Results for films with (010) faces: ionisation energy, minimum direct gap and electron affinity

Calculations with r2SCAN in VASP gave the ionisation energy, minimum direct gap and electron affinity listed here for 16 films with (010) faces. Before these calculations, the crystal structures were relaxed with PBEsol.

| crystal | crystal structure | film | ionisation energy (eV) | minimum direct gap (eV) | electron affinity (eV) |
|---|---|---|---|---|---|
| HfTiO4(010) | P2_1/m | 5.8 Å | 7.93 | 4.7 | 3.29 |
| SiO2(010) | Pna2_1 | 10.6 Å | 8.35 | 4.4 | 4.01 |
| Ge3Sn(010) | P2_1/m | 4.1 Å, H-capped | 5.52 | 3.1 | 2.78 |
| TiO2(010) | Pbca | 13.8 Å | 8.16 | 2.7 | 5.47 |
| Zn2CdHgS4(010) | Cm | 5.9 Å | 6.24 | 2.4 | 3.83 |
| Cd5Te4Se(010) | R3m | 9.1 Å | 5.59 | 1.8 | 3.75 |
| ZnGeN2(010) | P2_1/c | 15.9 Å | 6.05 | 1.8 | 4.23 |
| Al2GaInSb4(010) | Cm | 8.8 Å | 4.93 | 1.3 | 4.03 |
| SiGeN2O(010) | Cm | 4.5 Å | 6.54 | 1.2 | 5.38 |
| Rb4PdPtC4(010) | C2/m | 10.7 Å | 2.13 | 1.2 | 0.95 |
| CdAs(010) | – | 8 Å, As at the surface | 4.74 | 1.0 | 3.79 |
| CdHg2Te3(010) | – | 14 Å, Te at the surface | 5.24 | 0.9 | 4.34 |
| Ge3TeSeS(010) | Cm | 5.9 Å | 4.84 | 0.8 | 4.19 |
| AlGa3As2P2(010) | Cm | 5.9 Å | 5.49 | 0.7 | 4.96 |
| PtI2(010) | P2_1/c | 12.8 Å | 5.65 | 0.7 | 5.07 |
| K2PdO2(010) | Immm | 5.3 Å | 1.48 | 0.4 | 1.19 |

Crystals with a larger minimum direct gap mostly had a higher ionisation energy as well. One exception was Ge3Sn(010): its minimum direct gap was larger than that of SiGeN2O(010) (3.1 eV against 1.2 eV), yet its ionisation energy was lower (5.52 eV against 6.54 eV). For minimum direct gap, the extremes were HfTiO4(010) at 4.7 eV and K2PdO2(010) at 0.4 eV.